The table holds calculated minimum direct gaps of 14 crystals that contain silicon. Method: LDA+U. Program: SIESTA. The structures used here come from a relaxation with PBE. That step came first. The mean atomic mass follows directly from the formula. It was not calculated.

| crystal | structure | mean atomic mass (u) | minimum direct gap (eV) |
|---|---|---|---|
| Si2CO6 | C2 | 18.24 | 5.974 |
| Si2N2O | Cmc2_1 | 20.04 | 5.243 |
| TiSi2O6 | C2 | 22.23 | 4.449 |
| TiSiO4 | F-43m | 23.32 | 4.407 |
| Si2GeO6 | C2 | 24.98 | 4.340 |
| SiGeO4 | F-43m | 27.45 | 3.859 |
| Si2SnO6 | C2 | 30.10 | 3.238 |
| SnSiO4 | F-43m | 35.13 | 2.515 |
| HfSi2GeO8 | P2/m | 36.27 | 1.616 |
| HfTiSi2N4O2 | P1 | 37.06 | 2.545 |
| HfSi2GeN4O2 | P1 | 39.53 | 3.681 |
| ZrHfSi2N4O2 | P1 | 41.39 | 2.746 |
| HfSiO4 | F-43m | 45.10 | 5.074 |
| HfSi2PbN4O2 | P1 | 52.99 | 1.412 |

The minimum direct gap is largest for Si2CO6 (5.974 eV) and smallest for HfSi2PbN4O2 (1.412 eV). Crystals with a larger minimum direct gap mostly have a lower mean atomic mass.

HfSiO4 does not follow this. Its minimum direct gap is larger than that of Si2SnO6, 5.074 eV against 3.238 eV. Yet its mean atomic mass is higher: 45.10 u against 30.10 u. Split the table by whether the crystals contain hafnium. The 6 that do have a mean minimum direct gap of 2.846 eV. The others have a mean of 4.253 eV.